### Computed distance to the site's neighbours, density of states near the Fermi level, change in volume per atom and substitution energy: zirconium-doped crystals

This table holds calculated distance to the site's neighbours, density of states near the Fermi level, change in volume per atom and substitution energy of 11 zirconium-doped crystals. Method: r2SCAN, program: unnamed code.

```
crystal,crystal structure,defect,mean distance to neighbours (Å),DOS within 0.4 eV of the Fermi level (states/eV per atom),change in volume (%),substitution energy (eV)
La2Zn17,R-3m,"Zr-doped, cell of 38 atoms",3.24,0.23,-2.61,1.3
YRu3B2,Cmmm,"Zr-doped, −1.6% biaxial strain in the (10-10) plane, cell of 36 atoms",3.12,0.59,0.09,-0.1
TiAg,P4/nmm,"Zr-doped, cell of 32 atoms",2.93,0.52,1.21,0.1
ScAl,CsCl type,"Zr-doped, cell of 32 atoms",2.93,0.47,-0.02,0.3
TiNbSi4,F222,"Zr-doped, cell of 36 atoms",2.89,0.25,1.45,0.2
NbIr,P4/mmm,"Zr-doped, cell of 32 atoms",2.88,0.79,0.71,-0.4
Ru,hcp,"Zr-doped, cell of 36 atoms",2.74,0.81,1.44,-0.2
MoP2,Cmc2_1,"Zr-doped, cell of 36 atoms",2.60,0.20,1.91,-0.5
Ti3Ta3Al2C4,P-3m1,"Zr-doped, cell of 48 atoms",2.28,0.30,0.78,0.0
TaC,rock salt,"Zr-doped, cell of 54 atoms",2.28,0.30,0.54,-0.8
NbN,WC type,"Zr-doped, cell of 36 atoms",2.27,0.22,0.66,-0.2
```

The largest distance to the site's neighbours belongs to Zr-doped La2Zn17 (3.24 Å), the smallest to Zr-doped NbN (2.27 Å). A larger distance to the site's neighbours is mostly found in crystals whose substitution energy is higher. An exception: Zr-doped Ti3Ta3Al2C4 has a higher substitution energy than Zr-doped NbIr (0.0 eV against −0.4 eV), while its distance to the site's neighbours is smaller (2.28 Å against 2.88 Å). Zr-doped TiNbSi4 and Zr-doped YRu3B2 likewise go against the tendency. The substitution energy of Zr-doped TiNbSi4 is higher (0.2 eV against −0.1 eV), and still its distance to the site's neighbours is smaller (2.89 Å against 3.12 Å). The defects are neutral. Their energies refer to atoms exchanged with the pure elements.